**Crystals of space group P3m1, calculated maximum atomic spin moment and formation energy**

Using Quantum ESPRESSO 7.5 with PBE, we computed the maximum atomic spin moment and formation energy of 6 crystals of space group P3m1. The table gives the values. The mean atomic mass was not a result of the calculations. It follows from the formula.

\begin{tabular}{lrrr}
\hline
crystal & max. spin moment of an atom (μB) & formation energy (eV/atom) & mean atomic mass (u) \\
\hline
TaNb4CrN6 & 0.7 & -0.9952 & 57 \\
Ti2Mo2CN3 & 0.3 & -0.7395 & 43 \\
Nb3Mo3CN5 & 0.3 & -0.4818 & 54 \\
CoNi2Ir3Si3 & 2.0 & -0.1085 & 93 \\
Cu3Pt2Ir & 0.5 & 0.0027 & 129 \\
Co10NiPd & 1.9 & 0.0368 & 63 \\
\hline
\end{tabular}

- Co10NiPd came out with the highest formation energy, 0.0368 eV/atom, while TaNb4CrN6 had the lowest formation energy, -0.9952 eV/atom.
- On the whole, the formation energy tended to be higher where the mean atomic mass was higher.
- TaNb4CrN6 and Ti2Mo2CN3 went against the tendency. The mean atomic mass was higher for TaNb4CrN6 (57 u) than for Ti2Mo2CN3 (43 u), while the formation energy of TaNb4CrN6 (-0.9952 eV/atom) was lower than that of Ti2Mo2CN3 (-0.7395 eV/atom).
- We split the table into the 3 crystals that contain nitrogen and the rest. Their mean formation energies were -0.7388 eV/atom and -0.0230 eV/atom.

Some of these crystals exist only on paper, and calculations of this kind do not tell whether they can be made.